Crystals that contain platinum: density and volume per atom

Here we compare density and volume per atom for 14 crystals that contain platinum. The values come from calculations with PBEsol, run in VASP 6.6.1. One column is different. The mean atomic mass comes from the formula, not from the calculations.

| crystal | structure | mean atomic mass (u) | density (g/cm³) | volume per atom (Å³) |
|---|---|---|---|---|
| HgPt | P4/mmm | 197.8 | 19.0 | 17.3 |
| Pt3Bi | Cu3Au type | 198.6 | 18.9 | 17.4 |
| MnPt2 | CdI2 type | 148.4 | 17.0 | 14.5 |
| PtMo | WC type | 145.5 | 16.2 | 15.0 |
| TlPt | P6/mmm | 199.7 | 14.4 | 23.0 |
| PtSb | R-3m | 158.4 | 12.9 | 20.4 |
| PtSe | WC type | 137.0 | 12.3 | 18.4 |
| NaPt | WC type | 109.0 | 11.0 | 16.5 |
| PtAs2 | Pa-3 | 115.0 | 10.7 | 17.9 |
| PtTe2 | CdI2 type | 150.1 | 10.3 | 24.2 |
| Tl2PtS3 | C2 | 116.7 | 8.8 | 21.9 |
| Tl2PtS3 | Cm | 116.7 | 8.8 | 22.0 |
| Al2Pt | I4/mcm | 83.0 | 8.6 | 16.0 |
| PtGe15 | F-43m | 80.3 | 5.9 | 22.6 |

The highest density belongs to HgPt (19.0 g/cm³). The lowest density belongs to PtGe15 (5.9 g/cm³). As a rule, a higher mean atomic mass goes with a higher density. Some crystals may not follow it. Take PtTe2 and PtSe. PtTe2 has the higher mean atomic mass, 150.1 u against 137.0 u. But its density is lower, 10.3 g/cm³ against 12.3 g/cm³. Density depends on two things: mean atomic mass and volume per atom. The atoms of PtTe2 are heavier than those of PtSe. They also take up more room, 24.2 Å³ against 18.4 Å³. That makes PtTe2 the less dense crystal. MnPt2 and PtTe2 have nearly the same mean atomic mass, 148.4 u and 150.1 u. Their density differs clearly: 17.0 g/cm³ against 10.3 g/cm³.